Listed here are 7 crystals with the rock-salt structure together with their maximum atomic spin moment and density of states near the Fermi level. The values come from r2SCAN calculations run in VASP. All geometries had been relaxed with PBE prior to the calculations reported here.

| crystal | max. spin moment of an atom (μB) | DOS within 0.2 eV of the Fermi level (states/eV per atom) |
|---|---|---|
| TiTe | 1.474 | 1.8 |
| CoO | 2.693 | 1.9 |
| MnO | 4.544 | 0.0 |
| TmN | 1.794 | 2.3 |
| FeO | 3.684 | 0.6 |
| ErS | 2.439 | 3.6 |
| CrN | 2.861 | 0.4 |

The density of states near the Fermi level ranges from 0.0 states/eV per atom for MnO to 3.6 states/eV per atom for ErS. As a rule, the density of states near the Fermi level is lower where the maximum atomic spin moment is larger, though the trend is not strict.

Compare ErS with TiTe: the maximum atomic spin moment is 2.439 μB for ErS and 1.474 μB for TiTe, so ErS has the larger maximum atomic spin moment. Its density of states near the Fermi level, however, is higher, 3.6 states/eV per atom against 1.8 states/eV per atom. The mean density of states near the Fermi level is 0.8 states/eV per atom among the 3 crystals that contain oxygen and 2.0 states/eV per atom among those that do not.